**Computed ionisation energy, electron affinity and minimum direct gap for films that contain phosphorus**

For 9 films that contain phosphorus, the table gives the ionisation energy, electron affinity and minimum direct gap obtained from LDA calculations in GPAW 26.7.0. Before these calculations, all structures were relaxed with r2SCAN.

```
crystal          crystal structure    film  ionisation energy (eV)  electron affinity (eV)  minimum direct gap (eV)
AlGeP(11-20)                  P3m1   9.8 Å                    5.14                    4.76                     0.46
Al2Ga2AsP3(010)                 Cm   9.8 Å                    5.60                    4.69                     1.23
AlGa2P3(100)                    C2  17.3 Å                    5.59                    4.53                     1.06
AlGaInP3(010)                   Cm   7.9 Å                    5.65                    4.33                     1.51
CaZn2P2(10-11)               P-3m1   6.1 Å                    5.04                    4.17                     0.87
AlGaAsP(11-20)                P3m1   9.8 Å                    5.52                    4.15                     1.45
AlGa2InP4(010)                  Cm   9.8 Å                    5.63                    4.14                     1.62
AlP(11-20)                wurtzite   3.9 Å                    6.13                    3.98                     2.37
Ca2PI(11-20)                  R-3m  12.9 Å                    4.09                    2.68                     1.41
```

In general, a larger minimum direct gap goes with a higher ionisation energy in this table. An exception is AlGaAsP(11-20) against Al2Ga2AsP3(010): AlGaAsP(11-20) has the larger minimum direct gap of the two (1.45 eV against 1.23 eV), yet its ionisation energy of 5.52 eV is lower than that of Al2Ga2AsP3(010) (5.60 eV).